Calculations with r2SCAN in VASP gave Debye temperature, Young's modulus, longitudinal speed of sound and band gap for 17 crystals that contain nitrogen. The table collects the results.

| crystal | elastic Debye temperature (K) | Young's modulus (GPa) | longitudinal speed of sound (km/s) | band gap (eV) |
|---|---|---|---|---|
| AlSiCN (P3m1) | 1054.14 | 383 | 11.497 | 3.88 |
| Ti3AlN4 (Pm-3m) | 987.00 | 489 | 10.469 | 0.00 |
| TiMoN2 (Pmm2) | 892.28 | 591 | 9.537 | 0.00 |
| Zr2CN (P4/mmm) | 734.47 | 446 | 8.490 | 0.00 |
| Zr2CN (Pmmm) | 722.72 | 433 | 8.398 | 0.00 |
| YAl2InN4 (P2/m) | 685.98 | 316 | 7.969 | 1.97 |
| TiN (zinc blende) | 673.34 | 241 | 8.884 | 0.00 |
| TiGa3N4 (Pm-3m) | 656.13 | 305 | 7.617 | 0.00 |
| AlIn2N3 (P-3m1) | 597.74 | 304 | 7.077 | 1.65 |
| Hf3TiN4 (Pm-3m) | 573.96 | 447 | 6.644 | 0.00 |
| TaW2N3 (R32) | 544.06 | 517 | 6.490 | 0.00 |
| Hf4CN3 (Pm-3m) | 536.48 | 457 | 6.245 | 0.00 |
| Al3As2N (I-4m2) | 488.00 | 143 | 6.786 | 0.66 |
| YGa2InN4 (P2/m) | 481.30 | 202 | 6.345 | 0.67 |
| Hf3InN4 (Pm-3m) | 466.09 | 324 | 5.778 | 0.00 |
| AlIn3N4 (P-43m) | 455.68 | 180 | 6.283 | 0.86 |
| BiCN2F (Cmcm) | 345.63 | 105 | 4.319 | 1.79 |

The longitudinal speed of sound ranges from 4.319 km/s for BiCN2F to 11.497 km/s for AlSiCN. Where the Debye temperature is higher, the longitudinal speed of sound is usually higher too.

Compare Zr2CN (Pmmm) with TiN. The Debye temperature of Zr2CN (Pmmm) is higher: 722.72 K against 673.34 K. The longitudinal speed of sound of Zr2CN (Pmmm) is lower: 8.398 km/s against 8.884 km/s. In the table, 3 crystals contain hafnium. Their mean longitudinal speed of sound is 6.222 km/s, against 7.869 km/s for the rest.

A calculated crystal need not be one that can be made. Several of these exist only on paper.